Volume per atom, maximum zone-centre phonon frequency without LO shift, density and minimum optical phonon frequency of crystals of two elements

For 8 crystals of two elements, the volume per atom, maximum zone-centre phonon frequency without LO shift, density and minimum optical phonon frequency were computed at the PBEsol level in GPAW and are listed here.

| crystal | structure | volume per atom (Å³) | max. phonon at Γ, no LO shift (cm⁻¹) | density (g/cm³) | min. optical phonon at Γ (cm⁻¹) |
|---|---|---|---|---|---|
| FeSi | P2_13 | 10.813 | 481 | 6.444 | 210.6 |
| TiAl3 | Cu3Au type | 15.439 | 353 | 3.463 | 262.1 |
| CoCu | NiAs type | 10.949 | 284 | 9.288 | 88.8 |
| TiMo3 | R-3m | 15.264 | 281 | 9.130 | 182.5 |
| RuSi2 | fluorite | 14.935 | 268 | 5.827 | 265.3 |
| BaF2 | fluorite | 19.518 | 248 | 4.972 | 183.5 |
| YPt3 | Cu3Au type | 16.753 | 202 | 16.706 | 123.0 |
| Ag2Se | I4/mmm | 20.785 | 78 | 7.848 | 68.2 |

Ag2Se came out with the largest volume per atom, 20.785 Å³, while FeSi had the smallest volume per atom, 10.813 Å³. In most cases, the crystals with the larger volume per atom showed the lower maximum zone-centre phonon frequency without LO shift.

The trend did not hold for TiAl3 and RuSi2: TiAl3 had the larger volume per atom (15.439 Å³, against 14.935 Å³ for RuSi2), but its maximum zone-centre phonon frequency without LO shift, 353 cm⁻¹, was higher than that of RuSi2, 268 cm⁻¹. Although their volumes per atom were close, 10.813 Å³ for FeSi and 10.949 Å³ for CoCu, the maximum zone-centre phonon frequency without LO shift differed clearly: 481 cm⁻¹ against 284 cm⁻¹.